# Computed densities of states near the Fermi level across crystals of four elements

We ran PBEsol calculations in GPAW 26.7.0 for 6 crystals of four elements, and the table shows the resulting densities of states near the Fermi level. The geometries going into these calculations come from a prior relaxation with PBE. Mean atomic masses are taken from the formulas and are not part of the calculated output.

| crystal | structure | DOS within 0.2 eV of the Fermi level (states/eV per atom) | mean atomic mass (u) |
|---|---|---|---|
| Cs2MoBr3Cl3 | R3m | 0.740 | 78.65 |
| Li2PbPN | P4/mmm | 0.522 | 53.21 |
| LuTiSO6 | P312 | 0.472 | 38.99 |
| LaAlInAu3 | P2/m | 0.455 | 145.27 |
| Ni2PtRuSi4 | Pm | 0.356 | 65.73 |
| Si3Ge2SnC2 | Pm | 0.255 | 46.53 |

The density of states near the Fermi level does not follow the mean atomic mass in any obvious pattern within this set. Among the crystals in the table, Cs2MoBr3Cl3 has the highest density of states near the Fermi level at 0.740 states/eV per atom, and Si3Ge2SnC2 has the lowest at 0.255 states/eV per atom.

Whether every crystal here can be made is beyond what these calculations show. Some exist only as computed structures.